The table lists the ionisation energy, electron affinity and minimum direct gap of 8 films that contain zinc, calculated with rSCAN in GPAW 26.7.0. The geometries entering these calculations had been relaxed with PBEsol.

| crystal | crystal structure | film | ionisation energy (eV) | electron affinity (eV) | minimum direct gap (eV) |
|---|---|---|---|---|---|
| Zn5Si5Te2C5S3(11-20) | – | 8 Å, Te at the surface | 4.7 | 3.884 | 0.813 |
| ZnSnAs2(110) | I-42d | 8.3 Å | 5.1 | 4.505 | 1.054 |
| Zn3Se2S(100) | Cmc2_1 | 11.7 Å | 6.2 | 3.559 | 2.688 |
| ZnO(001) | rock salt | 10.7 Å | 5.3 | 3.974 | 2.870 |
| Zn3Te2S(11-20) | P3m1 | 8.3 Å | 5.7 | 3.400 | 2.293 |
| ZnHgSeS(11-20) | P3m1 | 8.0 Å | 5.9 | 4.266 | 1.681 |
| ZnHgTeSe(11-20) | P3m1 | 4.3 Å | 5.9 | 3.580 | 2.303 |
| ZnSiCS(11-20) | – | 8 Å, S at the surface | 5.0 | 3.994 | 1.158 |

The ionisation energy mostly increases together with the minimum direct gap. The trend does not hold for ZnO(001) and ZnHgSeS(11-20). Although the minimum direct gap of ZnO(001) is larger (2.870 eV compared with 1.681 eV), its ionisation energy is lower, at 5.3 eV against 5.9 eV. Values of the minimum direct gap lie between 0.813 eV, for Zn5Si5Te2C5S3(11-20), and 2.870 eV, for ZnO(001).